We computed band gaps with PBE+D3 in VASP for 6 crystals that contain copper, and the table gives the results. The structures used here had already been relaxed with PBE+D3(BJ). The formula alone gives the mean atomic mass, so that column does not depend on the calculations.

| crystal | structure | band gap (eV) | mean atomic mass (u) |
|---|---|---|---|
| Cu2SiPbO4 | Pmmm | 0.00 | 53.30 |
| CuSnO2 | P4mm | 0.00 | 53.56 |
| CuSe | Pmmn | 0.00 | 71.26 |
| InCuP2Se6 | P-31c | 0.17 | 71.41 |
| CuAuICl | Pmm2 | 0.20 | 105.72 |
| CuBiSCl2 | Cmcm | 0.68 | 75.10 |

The band gap and the mean atomic mass move in the same direction for most of these crystals, with a larger band gap generally meaning a higher mean atomic mass. The tendency does not hold for CuBiSCl2 and CuAuICl. The band gap is 0.68 eV for CuBiSCl2 and 0.20 eV for CuAuICl, while the mean atomic mass is 75.10 u and 105.72 u respectively, so the mean atomic mass of CuBiSCl2 is lower.